# Crystals that contain magnesium: volume per atom, minimum direct gap and density

The numbers below are calculated, not measured. They give volume per atom, minimum direct gap and density for 10 crystals that contain magnesium, from SCAN runs in GPAW 26.7.0. The mean atomic mass follows from the formula alone. The calculations don't give it.

| crystal | volume per atom (Å³) | minimum direct gap (eV) | density (g/cm³) | mean atomic mass (u) |
|---|---|---|---|---|
| MgO (rock salt) | 9.3 | 5.69 | 3.606 | 20.15 |
| MgS (rock salt) | 17.6 | 4.66 | 2.666 | 28.18 |
| MgO (zinc blende) | 11.8 | 4.32 | 2.824 | 20.15 |
| MgTe (wurtzite) | 33.7 | 3.10 | 3.743 | 75.95 |
| Mg2FeH6 (Fm-3m) | 7.1 | 2.76 | 2.865 | 12.28 |
| CaMg2As2 (P-3m1) | 23.3 | 2.30 | 3.405 | 47.71 |
| SrMg2As2 (P-3m1) | 25.0 | 2.19 | 3.802 | 57.21 |
| BaMg2As2 (P-3m1) | 27.1 | 1.94 | 4.120 | 67.16 |
| MgZn2CdO4 (Pm) | 12.7 | 1.22 | 5.397 | 41.43 |
| MgZnSe2 (R-3m) | 19.6 | 1.15 | 5.251 | 61.91 |

Of all these crystals, MgO (rock salt) has the largest minimum direct gap and MgZnSe2 the smallest. The values are 5.69 eV and 1.15 eV. There is a rough inverse trend. A higher density mostly comes with a smaller minimum direct gap. It doesn't hold for every pair. MgO (rock salt) has a density of 3.606 g/cm³ and MgO (zinc blende) one of 2.824 g/cm³. Still, the minimum direct gap of MgO (rock salt) (5.69 eV) is larger than that of MgO (zinc blende) (4.32 eV). There is a further exception in MgTe and CaMg2As2. MgTe has the higher density (3.743 g/cm³ against 3.405 g/cm³), but its minimum direct gap of 3.10 eV is larger than the 2.30 eV of CaMg2As2. In CaMg2As2 2.30 eV, SrMg2As2 2.19 eV, BaMg2As2 1.94 eV, one element is replaced by the next one down its group. Each step lowers the minimum direct gap.